**Results for crystals of two elements: volume per atom and maximum zone-centre phonon frequency without LO shift**

Using the unnamed code at the r2SCAN level, we calculated the volume per atom and maximum zone-centre phonon frequency without LO shift of 15 crystals of two elements. The results are tabulated below.

```
crystal	structure	volume per atom (Å³)	max. phonon at Γ, no LO shift (cm⁻¹)
BN	wurtzite	5.90	1144.8
VC	rock salt	8.90	533.7
ThBi2	P4/nmm	32.24	110.0
WO3	P4/nmm	13.94	1054.8
Zr3N4	Fd-3m	13.63	785.2
AlIn	R-3m	21.32	204.2
FeN	zinc blende	9.22	645.8
LaZn3	Cu3Au type	21.90	149.3
Au3Bi	Fm-3m	20.64	72.4
ThLa	CsCl type	34.21	77.7
GaCu3	Cu3Au type	12.14	232.4
PtO	P4_2/mmc	12.88	640.9
VO2	P4_2/mnm	9.72	645.6
AlS	Pnnm	23.18	504.9
AcBr3	P6_3/m	34.27	150.5
```

As a rule, though not in every case, the maximum zone-centre phonon frequency without LO shift is lower where the volume per atom is larger. For WO3 and VC the pattern is reversed: WO3 has the larger volume per atom (13.94 Å³ vs 8.90 Å³) but the higher maximum zone-centre phonon frequency without LO shift (1054.8 cm⁻¹ vs 533.7 cm⁻¹). AcBr3 and Au3Bi provide a further counter-example. The volume per atom is larger for AcBr3 than for Au3Bi, at 34.27 Å³ and 20.64 Å³ respectively, whereas the maximum zone-centre phonon frequency without LO shift of AcBr3 (150.5 cm⁻¹) is higher than that of Au3Bi (72.4 cm⁻¹). Averaged over the 3 crystals that contain nitrogen, the volume per atom is 9.58 Å³. The remaining crystals average 20.45 Å³.